**Maximum gap near the Fermi level, maximum shift of a host atom and defect formation energy of point defects in crystals that contain oxygen**

Calculations with PBEsol in the unnamed plane-wave code gave maximum gap near the Fermi level, maximum shift of a host atom and defect formation energy for 15 point defects in crystals that contain oxygen, as tabulated below.

\begin{tabular}{lrrrrr}
\hline
crystal & crystal structure & defect & max. gap near the Fermi level (eV) & max. shift of a host atom (Å) & defect formation energy (eV) \\
\hline
KClO3 & P2\_1/m & Cl vacancy, cell of 39 atoms & 2.658 & 1.34 & 1.6 \\
Na2MoO4 & spinel & O vacancy, cell of 27 atoms & 2.643 & 0.35 & 5.2 \\
CaMo2PbO8 & I-4 & O vacancy (site 2 of 2), cell of 23 atoms & 1.678 & 0.35 & 4.9 \\
BaAl2B2O7 & R32 & O vacancy (2-fold site), cell of 47 atoms & 3.488 & 0.32 & 5.5 \\
BaInBO3F2 & P-62c & In vacancy, cell of 47 atoms & 3.412 & 0.27 & 8.3 \\
K2O & antifluorite & K vacancy, cell of 47 atoms & 1.889 & 0.27 & 1.7 \\
TaAlO4 & Pbcn & Ta-on-Al antisite, cell of 48 atoms & 2.755 & 0.24 & 3.3 \\
ScInCdO4 & R3m & Sc-on-Cd antisite, cell of 49 atoms & 1.510 & 0.24 & -5.5 \\
GaInO3 & R32 & H interstitial, cell of 41 atoms & 1.547 & 0.24 & 1.0 \\
AlGaO3 & R32 & Al vacancy, cell of 39 atoms & 3.821 & 0.22 & 12.2 \\
K2TaNbO6 & Pmm2 & O vacancy (site 4 of 5), cell of 29 atoms & 1.823 & 0.21 & 5.4 \\
LaYNb2O8 & C2 & O vacancy (site 1 of 4), cell of 23 atoms & 2.557 & 0.18 & 5.8 \\
ZrTi3O8 & Cmmm & Zr-on-Ti antisite (site 1 of 2), cell of 24 atoms & 2.176 & 0.13 & -0.8 \\
TaNbAl2O8 & Cm & O vacancy (site 8 of 8), cell of 35 atoms & 2.675 & 0.07 & 6.4 \\
AgAuO & Cmme & Ag-on-Au antisite, cell of 24 atoms & 0.369 & 0.04 & -0.1 \\
\hline
\end{tabular}

Of all entries, the Al vacancy in AlGaO3 shows the largest maximum gap near the Fermi level and the Ag-on-Au antisite in AgAuO the smallest: 3.821 eV against 0.369 eV. In most pairs of crystals, the one with the larger maximum gap near the Fermi level also has the higher defect formation energy.

Compare the Cl vacancy in KClO3 and the O vacancy in K2TaNbO6: the Cl vacancy in KClO3 has the larger maximum gap near the Fermi level (2.658 eV, 1.823 eV), yet its defect formation energy of 1.6 eV is lower than that of the O vacancy in K2TaNbO6, 5.4 eV. The same deviation appears for the Ta-on-Al antisite in TaAlO4 and the O vacancy in LaYNb2O8. With 2.755 eV against 2.557 eV, the maximum gap near the Fermi level of the Ta-on-Al antisite in TaAlO4 is larger. Its defect formation energy, 3.3 eV, is nevertheless lower than that of the O vacancy in LaYNb2O8, 5.8 eV. Mean maximum gap near the Fermi level is 3.185 eV for the 4 crystals that contain aluminium and 2.024 eV for the rest. Defect energies are given for neutral defects, with atoms exchanged with the pure elements.